For 14 crystals that contain zirconium, the c/a ratio and band gap given here were calculated with PBEsol, using the unnamed code.

```
crystal   structure   c/a  band gap (eV)
Sr3Zr2O7     I4/mmm  5.05            3.2
Zr2InN     P6_3/mmc  4.54            0.0
ZrP        P6_3/mmc  3.41            0.0
ZrO2        anatase  2.66            3.9
PbZrO3          R3c  2.47            3.0
ZrPt3      P6_3/mmc  1.63            0.0
ZrSe2     CdI2 type  1.59            0.0
SrZrO3       I4/mcm  1.45            3.7
ZrO2       P4_2/nmc  1.44            4.0
ZrB2         P6/mmm  1.11            0.0
SrZrO3         P4mm  1.02            3.4
ZrSiO4     I4_1/amd  0.90            4.7
Zr2Ir        I4/mcm  0.87            0.0
ZrRuAs        P-62m  0.59            0.0
```

The band gap does not follow the c/a ratio in any clear way here.